**Defect formation energy, maximum shift of a host atom and outward shift of the neighbours across silicon vacancies**

For each of 20 silicon vacancies, we calculated the defect formation energy, maximum shift of a host atom and outward shift of the neighbours with PBEsol, using GPAW 26.7.0.

```
crystal    crystal structure                                                                             defect  defect formation energy (eV)  max. shift of a host atom (Å)  mean outward shift of neighbours (Å)
Si5Sn                 P2_1/m                                         Si vacancy (site 1 of 5), cell of 23 atoms                           2.1                           0.78                                −0.479
Si3Ge                     Cm                                         Si vacancy (site 7 of 9), cell of 23 atoms                           2.4                           0.34                                −0.143
Si5Sn3                  Amm2                                         Si vacancy (site 1 of 4), cell of 31 atoms                           1.6                           0.55                                −0.350
Si3Ge4Sn                Pmm2                                         Si vacancy (site 2 of 2), cell of 31 atoms                           2.3                           0.48                                −0.294
Si7Ge5                    R3                               Si vacancy (next to 1 Ge and 3 Si), cell of 23 atoms                           3.2                           0.39                                −0.361
Si6GeSn                   Pm                                         Si vacancy (site 2 of 6), cell of 31 atoms                           1.9                           0.91                                 0.246
Si3Ge3Sn2               P3m1                                         Si vacancy (site 1 of 3), cell of 31 atoms                           2.1                           1.51                                −0.504
SiC                 wurtzite                                                       Si vacancy, cell of 35 atoms                           7.5                           0.19                                 0.180
Si4SnC5                  R3m                                         Si vacancy (site 2 of 4), cell of 39 atoms                           7.1                           0.29                                 0.248
Si3Ge2Sn                P3m1                               Si vacancy (next to 3 Si and 1 Sn), cell of 23 atoms                           1.1                           2.02                                −0.502
Si7Sn                     Pm  Si vacancy (site 2 of 7), −1% biaxial strain in the (001) plane, cell of 31 atoms                           1.4                           2.01                                −0.564
SiGeO4                P2_1/c                                                       Si vacancy, cell of 35 atoms                          14.7                           0.16                                 0.105
SiGe3                   C2/m              Si vacancy, +0.8% biaxial strain in the (100) plane, cell of 31 atoms                           2.6                           0.39                                −0.307
Si4GeSn3               P-43m                                                       Si vacancy, cell of 31 atoms                           1.7                           0.36                                −0.314
SiGe                   I-4m2                               Si vacancy (next to 2 Ge and 2 Si), cell of 29 atoms                           3.0                           0.48                                −0.332
TaWMoSi6                Fmm2                    Si vacancy (next to 3 Mo, 5 Si, 1 Ta and 1 W), cell of 26 atoms                           3.1                           0.14                                −0.001
MoSiC2                P6_3mc                                                       Si vacancy, cell of 31 atoms                           4.3                           0.33                                 0.211
Si3Ge2                   R3m                                         Si vacancy (site 3 of 6), cell of 29 atoms                           3.3                           1.68                                −0.539
ZrSi                    Cmcm                                                       Si vacancy, cell of 23 atoms                           3.1                           0.11                                −0.018
Si2Ge                  I-4m2                                        Si vacancy (next to 4 Ge), cell of 29 atoms                           2.8                           0.38                                −0.349
```

The highest defect formation energy in the table, 14.7 eV, is found for the Si vacancy in SiGeO4. At the other end, the Si vacancy in Si3Ge2Sn has the lowest defect formation energy, 1.1 eV. Crystals with a higher defect formation energy tend to have a smaller maximum shift of a host atom, though not without exceptions. Compare the Si vacancy in Si3Ge2 and the Si vacancy in Si4GeSn3. The defect formation energy of the Si vacancy in Si3Ge2 (3.3 eV) is higher than that of the Si vacancy in Si4GeSn3 (1.7 eV), but the maximum shift of a host atom of the Si vacancy in Si3Ge2 (1.68 Å) is larger than that of the Si vacancy in Si4GeSn3 (0.36 Å). Among the crystals that contain carbon, 3 in number, the mean defect formation energy is 6.3 eV, against 3.1 eV among the others.

We treat the defects as neutral, with energies for atoms exchanged with the pure elements.